### Crystals that contain thallium and their calculated Debye temperature, density and product of resistivity and mean free path

We have now completed PBEsol calculations in VASP 6.6.1 for 6 crystals that contain thallium, and the table below gives the resulting Debye temperature, density and product of resistivity and mean free path for each of them.

| crystal | structure | elastic Debye temperature (K) | density (g/cm³) | resistivity × mean free path (×10⁻¹⁶ Ω m²) |
|---|---|---|---|---|
| TlCu2S2 | I4/mmm | 218.2 | 7.18 | 19.8 |
| TlCu2Se2 | I4/mmm | 192.2 | 8.05 | 20.7 |
| Na2Tl | P6/mmm | 130.8 | 5.02 | 14.5 |
| SrTl | CsCl type | 159.3 | 7.44 | 13.8 |
| La3TlC | Pm-3m | 239.4 | 7.64 | 21.6 |
| TlCd | P4/mmm | 80.7 | 10.45 | 7.9 |

Of all the entries, La3TlC shows the highest Debye temperature, namely 239.4 K, and TlCd the lowest, namely 80.7 K. The table suggests that a larger product of resistivity and mean free path goes, more often than not, with a higher Debye temperature. The comparison between TlCu2Se2 and TlCu2S2 runs the other way. Although the product of resistivity and mean free path of TlCu2Se2 is larger, at 20.7 ×10⁻¹⁶ Ω m² against 19.8 ×10⁻¹⁶ Ω m², its Debye temperature is lower, at 192.2 K against 218.2 K.